### Table of mean nearest-neighbour distance and density of states near the Fermi level for sheets that contain tin

The table below lists the mean nearest-neighbour distance and density of states near the Fermi level of 8 sheets that contain tin. All values were calculated with PBE in the unnamed plane-wave code.

| crystal | mean nearest-neighbour distance (Å) | DOS within 0.2 eV of the Fermi level (states/eV per atom) |
|---|---|---|
| NbSnS4 | 2.5155 | 0.48 |
| MoSnSe3S | 2.5293 | 0.40 |
| SnTeSe | 2.8384 | 0.39 |
| WSn3SeS7 | 2.4994 | 0.36 |
| ZrSnTe4 | 2.9271 | 0.34 |
| SnTeS | 2.5900 | 0.28 |
| HfSn2Te3SeS2 | 2.6825 | 0.22 |
| TiSnS4 | 2.4851 | 0.15 |

Of the crystals listed, NbSnS4 has the highest density of states near the Fermi level, at 0.48 states/eV per atom, and TiSnS4 has the lowest density of states near the Fermi level, at 0.15 states/eV per atom. Sorting the table by the density of states near the Fermi level leaves the mean nearest-neighbour distance without any clear pattern.